## Results for crystals of space group R3: band gap and density

The table below lists the band gap and density of 12 crystals of space group R3, calculated with PBEsol in GPAW.

| crystal | band gap (eV) | density (g/cm³) |
|---|---|---|
| MnIn2CdCl6 | 1.7 | 3.676 |
| Sc3AlO6 | 4.4 | 3.989 |
| Ga2InP3 | 0.9 | 4.350 |
| MgZn2O3 | 1.4 | 4.747 |
| Sn3TeSe3S2 | 0.3 | 5.605 |
| Na7Pt4Sb | 0.0 | 5.727 |
| Cr3FeSi4 | 0.0 | 5.786 |
| TiFe2BiO6 | 0.0 | 6.691 |
| ZrHfCd2O6 | 2.5 | 7.701 |
| Ni3PtSi4 | 0.0 | 8.309 |
| Pt4Bi5P3 | 0.0 | 12.462 |
| Ir4Si3Ge | 0.0 | 14.215 |

There is a general tendency for the density to be lower in crystals with a larger band gap. Not every pair follows the trend, however. ZrHfCd2O6 has a larger band gap than Sn3TeSe3S2, with 2.5 eV compared with 0.3 eV, but its density of 7.701 g/cm³ is higher than the 5.605 g/cm³ of Sn3TeSe3S2. The 3 crystals that contain silicon have a mean density of 9.437 g/cm³, compared with 6.105 g/cm³ for the remaining ones.